The following table summarises calculated Young's modulus, volume per atom, formation energy and maximum zone-centre phonon frequency without LO shift for 18 crystals of space group C2/m, obtained with MACE-MPA-0 in MACE.

| crystal | Young's modulus (GPa) | volume per atom (Å³) | formation energy (eV/atom) | max. phonon at Γ, no LO shift (cm⁻¹) |
|---|---|---|---|---|
| ReTcB4 | 515.88 | 9.052 | -0.4470 | 662.1 |
| ZrHfTi4N6 | 335.21 | 10.464 | -1.7414 | 561.2 |
| Li4ZnGeO4 | 95.70 | 10.793 | -1.5503 | 722.5 |
| Sc6InN7 | 344.37 | 11.653 | -1.6410 | 599.8 |
| Ta4Ru2N3 | 240.06 | 12.698 | -0.6296 | 509.2 |
| NiRu2 | 321.26 | 12.965 | 0.0753 | 210.2 |
| ZnAg2SnO4 | 92.76 | 14.209 | -1.1581 | 580.1 |
| VPt4Mo | 316.40 | 15.085 | -0.4501 | 233.5 |
| W6Mo | 387.88 | 15.966 | 0.0001 | 226.3 |
| Nb2As3P | 191.27 | 17.595 | -0.5678 | 307.0 |
| Cu5PtSn6 | 66.86 | 19.660 | -0.1214 | 202.7 |
| LiAg3Cl4 | 17.27 | 21.144 | -0.8599 | 204.3 |
| AuPd3Sn4 | 63.46 | 21.509 | -0.4354 | 183.5 |
| Ge4Te2SeS | 81.82 | 24.107 | -0.1409 | 172.4 |
| NaLiY2Se4 | 56.53 | 24.847 | -1.7131 | 243.2 |
| Ca4CSI2 | 59.38 | 26.797 | -1.1903 | 342.2 |
| TaNbSe5 | 44.50 | 28.279 | -0.4346 | 238.7 |
| SnPb3Te2Se2 | 51.83 | 32.159 | -0.4599 | 120.2 |

The maximum zone-centre phonon frequency without LO shift and the volume per atom broadly move in opposite directions. Where the maximum zone-centre phonon frequency without LO shift is higher, the volume per atom is usually smaller. Comparing Ca4CSI2 with NiRu2 shows a departure from the tendency: Ca4CSI2 has the higher maximum zone-centre phonon frequency without LO shift (342.2 cm⁻¹ versus 210.2 cm⁻¹) but the larger volume per atom (26.797 Å³ versus 12.965 Å³). Another such case concerns TaNbSe5 and Cu5PtSn6. Of the two, TaNbSe5 has the higher maximum zone-centre phonon frequency without LO shift, 238.7 cm⁻¹ as opposed to 202.7 cm⁻¹. Even so, its volume per atom is larger, with 28.279 Å³ for TaNbSe5 and 19.660 Å³ for Cu5PtSn6. Among all entries, the highest maximum zone-centre phonon frequency without LO shift is found for Li4ZnGeO4 and the lowest maximum zone-centre phonon frequency without LO shift for SnPb3Te2Se2, with values of 722.5 cm⁻¹ and 120.2 cm⁻¹ respectively. Taking the 3 crystals that contain nitrogen as one group, their mean maximum zone-centre phonon frequency without LO shift comes to 556.7 cm⁻¹, against 309.9 cm⁻¹ for all other crystals in the table.